# Computed minimum direct gap and surface energy of films with (11-20) faces

We calculated minimum direct gap and surface energy for 9 films with (11-20) faces with LDA in VASP, and the results are collected in the table below.

\begin{tabular}{lrrrr}
\hline
crystal & crystal structure & film & minimum direct gap (eV) & surface energy (J/m²) \\
\hline
CsICl2(11-20) & R-3m & 6.0 Å & 2.469 & 0.13 \\
InBP2(11-20) & R3m & 7.2 Å & 0.703 & 0.34 \\
GaAgO2(11-20) & P3m1 & 4.6 Å & 1.208 & 0.48 \\
MgSnTeS(11-20) & R3m & 14.2 Å & 1.109 & 0.52 \\
GaSb(11-20) & wurtzite & 10.7 Å & 1.012 & 0.59 \\
GaAlAs2(11-20) & R3m & 4.0 Å & 1.806 & 0.71 \\
NaLuS2(11-20) & R-3m & 3.8 Å & 2.985 & 0.85 \\
LuScO3(11-20) & P3m1 & 5.1 Å & 2.787 & 1.86 \\
ZrHfNi2Sn2(11-20) & R3m & 4.2 Å & 0.372 & 2.04 \\
\hline
\end{tabular}

There is no obvious pattern connecting surface energy with minimum direct gap in the table. The surface energy is highest for ZrHfNi2Sn2(11-20), at 2.04 J/m², and lowest for CsICl2(11-20), at 0.13 J/m².